This table summarises the density and bulk modulus of 10 crystals of three elements. Each value comes from a PET-MAD-S 1.6 calculation run in UPET.

```json
[
  {"crystal": "MgZr2Hf", "structure": "Pmm2", "density (g/cm³)": 7.12, "bulk modulus (GPa)": 70.3},
  {"crystal": "HfTaIr6", "structure": "Fm-3m", "density (g/cm³)": 20.84, "bulk modulus (GPa)": 260.1},
  {"crystal": "Nb4CN3", "structure": "Cmmm", "density (g/cm³)": 8.04, "bulk modulus (GPa)": 260.7},
  {"crystal": "TaNbN2", "structure": "C2", "density (g/cm³)": 10.93, "bulk modulus (GPa)": 270.2},
  {"crystal": "Ge2SnPb3", "structure": "P3m1", "density (g/cm³)": 7.20, "bulk modulus (GPa)": 42.1},
  {"crystal": "Cd4TeSe3", "structure": "P-43m", "density (g/cm³)": 5.56, "bulk modulus (GPa)": 44.4},
  {"crystal": "VAlGe2", "structure": "R3m", "density (g/cm³)": 4.93, "bulk modulus (GPa)": 65.4},
  {"crystal": "KNaI2", "structure": "R-3m", "density (g/cm³)": 3.42, "bulk modulus (GPa)": 15.0},
  {"crystal": "GaAlAs2", "structure": "Cm", "density (g/cm³)": 4.47, "bulk modulus (GPa)": 67.4},
  {"crystal": "AgInTe2", "structure": "R-3m", "density (g/cm³)": 7.27, "bulk modulus (GPa)": 48.5}
]
```

The highest density in the table belongs to HfTaIr6, at 20.84 g/cm³, and the lowest to KNaI2, at 3.42 g/cm³. Sorting the table by density shows the bulk modulus generally increasing as well, with some exceptions.

For Ge2SnPb3 and GaAlAs2 the pattern is reversed: Ge2SnPb3 has the higher density (7.20 g/cm³ vs 4.47 g/cm³) but the lower bulk modulus (42.1 GPa vs 67.4 GPa). AgInTe2 and MgZr2Hf provide a further counter-example. The density is higher for AgInTe2 than for MgZr2Hf, at 7.27 g/cm³ and 7.12 g/cm³ respectively, whereas the bulk modulus of AgInTe2 (48.5 GPa) is lower than that of MgZr2Hf (70.3 GPa).